The values in the table were obtained from LAK calculations in VASP 6.6.1 and cover the minimum direct gap and effective hole mass of 9 crystals of four elements. All structures used here had first been relaxed with PBEsol.

| crystal | structure | minimum direct gap (eV) | hole mass (mₑ) |
|---|---|---|---|
| Y2HfTiO7 | Cm | 4.984 | 1.603 |
| KScTi2O6 | Pmm2 | 3.817 | 2.234 |
| Ga2InBiO6 | P-3m1 | 2.474 | 2.048 |
| SrLa2TiO6 | R32 | 2.466 | 3.703 |
| MgZn3Cd3Se7 | R3m | 1.799 | 0.404 |
| Y2Sc2GaN5 | Cm | 1.777 | 0.542 |
| Zn3Cd3Se5S | P3m1 | 1.559 | 0.465 |
| AlIn6As2P5 | R3m | 1.358 | 0.258 |
| Cd4Hg3Te6Se | Cm | 0.471 | 0.119 |

On the whole, the effective hole mass was larger where the minimum direct gap was larger, although the tendency was not strict. Against this tendency, Y2HfTiO7 had a larger minimum direct gap than SrLa2TiO6 (4.984 eV against 2.466 eV) but an effective hole mass that was smaller (1.603 mₑ against 3.703 mₑ).